Crystals of the NiAs type, computed density and lattice parameter a

Listed here are 9 crystals of the NiAs type together with their density and lattice parameter a, each calculated with LDA in VASP 6.6.1.

```
crystal,density (g/cm³),a (Å)
CoSb,9.4,3.7963
HfSi,9.0,3.6609
CoAs,8.6,3.4896
NiAg,10.5,2.6605
TaN,15.7,2.9321
LaTe,6.8,4.3623
CoP,6.6,3.3107
CoBi,12.6,3.9542
SrO,5.3,3.4896
```

LaTe shows the largest lattice parameter a, 4.3623 Å, whereas NiAg shows the smallest, 2.6605 Å. For these crystals, knowing the density gives little indication of the lattice parameter a. In the series CoP 3.3107 Å, CoAs 3.4896 Å, CoSb 3.7963 Å, CoBi 3.9542 Å, only one element changes, moving down its group, and the lattice parameter a rises at each step.